The table lists the electron affinity, ionisation energy and minimum direct gap of 15 single layers, calculated with TPSS in VASP. Atomic positions and cell parameters were taken from earlier relaxations with PBEsol.

| crystal | electron affinity (eV) | ionisation energy (eV) | minimum direct gap (eV) |
|---|---|---|---|
| InCl | 2.358 | 5.2 | 2.8 |
| InBr | 2.497 | 4.9 | 2.4 |
| InI | 2.562 | 4.7 | 2.1 |
| GaBiS3 | 4.169 | 6.1 | 2.1 |
| In2S3 | 3.962 | 5.9 | 2.0 |
| PbS | 2.608 | 4.4 | 1.7 |
| Bi2S3 | 4.271 | 5.9 | 1.7 |
| BiSbS3 | 4.269 | 5.8 | 1.7 |
| PbSeO3 | 5.115 | 6.3 | 1.6 |
| GeS | 3.135 | 4.5 | 1.5 |
| PdSeO3 | 3.989 | 5.3 | 1.5 |
| Sb2S3 | 4.069 | 5.4 | 1.4 |
| As2S3 | 4.340 | 5.5 | 1.2 |
| BiPS3 | 4.777 | 5.6 | 1.1 |
| As2Te3 | 4.040 | 4.7 | 0.9 |

A larger electron affinity is mostly accompanied by a higher ionisation energy in this table. Compared with InCl, GeS has a larger electron affinity (3.135 eV against 2.358 eV) and nevertheless a lower ionisation energy (4.5 eV against 5.2 eV). Averaged over the 4 crystals that contain indium, the electron affinity is 2.845 eV, while the other crystals give a mean of 4.071 eV.